I calculated the Grüneisen parameter, bulk modulus, Poisson's ratio and shear modulus of 17 crystals that contain aluminium with PET-OMAD-S, running UPET 0.3.1, and set out the values in the table below.

```
crystal                Grüneisen parameter at 300 K  bulk modulus (GPa)  Poisson's ratio  shear modulus (GPa)
TiAlCu (P3m1)                                  2.13              110.94             0.37                 32.7
Al4Ni3Rh (Im-3m)                               2.08              165.78             0.37                 48.3
AlCuRu (half-Heusler)                          2.08              161.30             0.44                 18.5
BeAl2Rh3 (P-3m1)                               1.84              193.30             0.28                 99.7
TiAlCu (I4mm)                                  1.71              119.24             0.29                 58.8
Sc2AlN3 (P-3m1)                                1.65              221.28             0.23                148.1
Ba2AlGaSi2H2 (Cm)                              1.36               48.97             0.20                 36.5
TiAl3 (Cmmm)                                   1.23               99.87             0.27                 54.7
TiAlN2 (P4/mmm)                                1.15              226.43             0.19                179.8
Al3InSb4 (P-43m)                               0.96               48.55             0.27                 26.4
GaAl3N4 (P-4m2)                                0.79              191.29             0.26                110.7
GaAl3N4 (Pm)                                   0.78              191.50             0.26                109.7
Al2InN3 (P3m1)                                 0.75              169.67             0.29                 83.1
AlGaCdS4 (I-4)                                 0.61               41.11             0.26                 23.2
AlGa2InP4 (I-42m)                              0.55               75.73             0.28                 38.3
AlIn4As5 (I-4m2)                               0.49               54.95             0.30                 25.9
Al2InAs3 (P3m1)                                0.46               62.05             0.29                 30.6
```

Looking down the table, I see that the crystals with a higher bulk modulus mostly show a higher shear modulus too. A counterexample: AlCuRu (bulk modulus 161.30 GPa, shear modulus 18.5 GPa) and Ba2AlGaSi2H2 (bulk modulus 48.97 GPa, shear modulus 36.5 GPa). The bulk modulus of AlCuRu is higher, yet its shear modulus is lower. No crystal in the table exceeds TiAlN2 in shear modulus (179.8 GPa), and none falls below AlCuRu (18.5 GPa).